## The longitudinal speed of sound and linear thermal expansion coefficient at 300 K of crystals of space group P4/mmm from calculation

Here we turn to 11 crystals of space group P4/mmm. Their longitudinal speed of sound and linear thermal expansion coefficient at 300 K, as listed in the table, come from calculations with LDA performed in VASP 6.6.1. Only the mean atomic mass is independent of the calculations. It is obtained from the formula of each crystal.

```
crystal  mean atomic mass (u)  longitudinal speed of sound (km/s)  linear thermal expansion at 300 K (×10⁻⁶/K)
HfTiH4                   38.4                                 5.0                                         5.21
K2HCl                    28.7                                 4.5                                        31.44
Ba2SeS                   96.4                                 4.1                                        12.38
AuPd                    151.7                                 4.2                                        10.47
Sc2AsP                   49.0                                 6.6                                         9.51
TiAlN2                   25.7                                10.7                                         6.95
K4SeS                    44.6                                 4.0                                        23.22
NiIrSi4                  60.5                                 6.0                                         7.90
IrRu                    146.6                                 6.3                                         6.15
Ca2TeSe                  71.7                                 4.6                                        15.30
MnFe                     55.4                                 7.8                                         8.75
```

The linear thermal expansion coefficient at 300 K ranges from 5.21 ×10⁻⁶/K for HfTiH4 to 31.44 ×10⁻⁶/K for K2HCl. A larger linear thermal expansion coefficient at 300 K generally goes along with a lower longitudinal speed of sound in this table. Counter to this trend, the linear thermal expansion coefficient at 300 K of MnFe (8.75 ×10⁻⁶/K) is larger than that of HfTiH4 (5.21 ×10⁻⁶/K), and yet the longitudinal speed of sound of MnFe (7.8 km/s) is higher than that of HfTiH4 (5.0 km/s).